Listed are 13 gold-doped crystals together with their change in volume per atom and distance to the site's neighbours. The numbers come from calculations with PBEsol, run in the unnamed plane-wave code.

```
crystal,crystal structure,defect,change in volume (%),mean distance to neighbours (Å)
NiPd2RuGe2,P-4m2,"Au-doped, cell of 24 atoms",1.08,2.91
SnPb5Se2S4,Cm,"Au-doped, cell of 36 atoms",-1.55,2.87
PtI2,P-1,"Au-doped, cell of 36 atoms",0.38,2.76
HgZnTe2,R3m,"Au-doped, cell of 28 atoms",-0.17,2.71
Cu2HgSiTe4,I-42m,"Au-doped, cell of 40 atoms",-0.92,2.70
Ga5Ni,I4/mcm,"Au-doped, cell of 24 atoms",3.74,2.70
Al3Co,P4/mmm,"Au-doped, cell of 32 atoms",1.88,2.65
BeCdHgSe3,P3m1,"Au-doped, cell of 24 atoms",-1.80,2.54
PdSe,P4_2/m,"Au-doped, cell of 32 atoms",0.63,2.50
MgHgS2,Cm,"Au-doped, cell of 32 atoms",-0.28,2.48
NbN,WC type,"Au-doped, cell of 54 atoms",0.57,2.42
Si,diamond,"Au-doped, cell of 54 atoms",0.18,2.40
Ca2SnO4,Pbam,"Au-doped, cell of 28 atoms",0.00,2.15
```

At 2.91 Å, Au-doped NiPd2RuGe2 tops the table in distance to the site's neighbours, while Au-doped Ca2SnO4 sits at the bottom with 2.15 Å. In this table the distance to the site's neighbours and the change in volume per atom show no clear relation to each other. The distance to the site's neighbours barely separates Au-doped HgZnTe2 from Au-doped Ga5Ni, 2.71 Å against 2.70 Å, while the change in volume per atom does: -0.17 % for Au-doped HgZnTe2 and 3.74 % for Au-doped Ga5Ni.